Crystals of space group Imm2 and their calculated minimum optical phonon frequency, bulk modulus and Young's modulus

Calculations with MACE-MPA-0 in MACE provide the minimum optical phonon frequency, bulk modulus and Young's modulus of the 17 crystals of space group Imm2 compiled below. The mean atomic mass follows from the formula alone and was not calculated.

```
crystal     min. optical phonon at Γ (cm⁻¹)  bulk modulus (GPa)  Young's modulus (GPa)  mean atomic mass (u)
Al2CoPt2                                 74               178.7                 185.90                   101
K2La2Sb2O                                30                35.1                  43.14                    88
Ga5Sb4P                                  47                51.6                  70.69                    87
Al3B2Sb4As                               46                65.0                  61.59                    66
TiTaN2                                  138               329.3                 385.83                    64
YTiFe2Co2                               115               124.2                 105.65                    61
Co2NiCu                                 131               180.0                 203.92                    60
NiPtRuSi6                                62               154.0                  66.22                    58
FeCoNi                                  145               172.0                 190.00                    58
Ga5AsP4                                  74                79.3                 107.57                    55
Al2CoRh                                 134               196.1                 268.96                    54
HfNb2VSi8                                95               159.5                 211.70                    53
Ti3VSi4Ge4                               94               108.2                 141.39                    50
Si4SnPbC4                                51               135.3                 126.57                    49
YSc3InN5                                110               178.4                 305.49                    41
Si4GeSnC4                                94               149.3                 206.80                    35
BeCo2O3                                 102               126.5                 105.55                    29
```

The bulk modulus ranges from 35.1 GPa for K2La2Sb2O to 329.3 GPa for TiTaN2. For the majority of entries, a higher bulk modulus is accompanied by a higher Young's modulus. Comparing NiPtRuSi6 with Ti3VSi4Ge4 gives a counterexample. The bulk modulus of NiPtRuSi6 (154.0 GPa) exceeds that of Ti3VSi4Ge4 (108.2 GPa), while the Young's modulus of NiPtRuSi6 (66.22 GPa) is lower than that of Ti3VSi4Ge4 (141.39 GPa).